Density and volume per atom of crystals with the spinel structure

Below are 13 crystals with the spinel structure. The density and volume per atom shown for them are PET-OMat-S results from UPET. One column is different. The mean atomic mass comes from the formula, not from the calculations.

| crystal | density (g/cm³) | volume per atom (Å³) | mean atomic mass (u) |
|---|---|---|---|
| MnIn2O4 | 6.0 | 13.795 | 49.80 |
| MgCr2Se4 | 4.7 | 22.249 | 63.45 |
| MnCr2S4 | 3.7 | 18.532 | 41.02 |
| Ti2AlO4 | 4.2 | 10.437 | 26.67 |
| ZnCo2S4 | 4.6 | 15.955 | 44.50 |
| AlCo2O4 | 4.9 | 10.039 | 29.83 |
| La2MgS4 | 3.6 | 28.295 | 61.48 |
| HfFe2O4 | 6.8 | 12.436 | 50.60 |
| Sc2CdS4 | 3.5 | 22.695 | 47.22 |
| Fe2CoO4 | 5.0 | 11.188 | 33.52 |
| CuRh2S4 | 5.5 | 17.103 | 56.80 |
| MnGa2O4 | 5.4 | 11.320 | 36.91 |
| MnAl2O4 | 4.0 | 10.220 | 24.70 |

Put the mean atomic mass next to the volume per atom. Where the mean atomic mass is higher, the volume per atom is mostly larger as well. Not every pair follows this. For HfFe2O4, the mean atomic mass is 50.60 u, above the 41.02 u of MnCr2S4. But the volume per atom of HfFe2O4 is 12.436 Å³, which is smaller than the 18.532 Å³ of MnCr2S4. Group the crystals. The 7 that contain oxygen have a mean volume per atom of 11.348 Å³. The remaining ones have a mean of 20.805 Å³.